### Table of mean nearest-neighbour distance and density for crystals of space group P6_3/mmc

For 9 crystals of space group P6_3/mmc, the mean nearest-neighbour distance and density listed here were obtained from calculations with PBE, carried out in Quantum ESPRESSO. It should be understood that the mean atomic mass follows from the formula and is not a calculated result.

```json
[
  {"crystal": "CaClF", "mean nearest-neighbour distance (Å)": 2.54, "mean atomic mass (u)": 31.51, "density (g/cm³)": 2.799},
  {"crystal": "Ti4AlN3", "mean nearest-neighbour distance (Å)": 2.19, "mean atomic mass (u)": 32.56, "density (g/cm³)": 4.751},
  {"crystal": "Zr2Fe3Ge", "mean nearest-neighbour distance (Å)": 2.61, "mean atomic mass (u)": 70.44, "density (g/cm³)": 7.871},
  {"crystal": "Cs2S", "mean nearest-neighbour distance (Å)": 3.56, "mean atomic mass (u)": 99.29, "density (g/cm³)": 4.122},
  {"crystal": "Li2HgPb", "mean nearest-neighbour distance (Å)": 2.92, "mean atomic mass (u)": 105.42, "density (g/cm³)": 7.226},
  {"crystal": "BaAgAs", "mean nearest-neighbour distance (Å)": 2.96, "mean atomic mass (u)": 106.71, "density (g/cm³)": 6.262},
  {"crystal": "TaPbS2", "mean nearest-neighbour distance (Å)": 2.60, "mean atomic mass (u)": 113.07, "density (g/cm³)": 8.476},
  {"crystal": "Cs2Se", "mean nearest-neighbour distance (Å)": 3.68, "mean atomic mass (u)": 114.93, "density (g/cm³)": 4.385},
  {"crystal": "Cs2Te", "mean nearest-neighbour distance (Å)": 3.89, "mean atomic mass (u)": 131.14, "density (g/cm³)": 4.311}
]
```

Crystals with a larger mean nearest-neighbour distance tend, on the whole, to have a higher mean atomic mass as well. The tendency does not hold for Cs2S and TaPbS2. With a mean nearest-neighbour distance of 3.56 Å, Cs2S lies above TaPbS2 at 2.60 Å, yet the mean atomic mass of Cs2S is lower, with 99.29 u against 113.07 u.

The largest mean nearest-neighbour distance in the table belongs to Cs2Te (3.89 Å). The smallest is that of Ti4AlN3 (2.19 Å). Although the mean nearest-neighbour distance of Zr2Fe3Ge (2.61 Å) is close to that of TaPbS2 (2.60 Å), their mean atomic masses differ markedly: 70.44 u against 113.07 u. The series Cs2S 3.56 Å, Cs2Se 3.68 Å, Cs2Te 3.89 Å differs in one element only, taken successively down a group, and the mean nearest-neighbour distance grows with each step.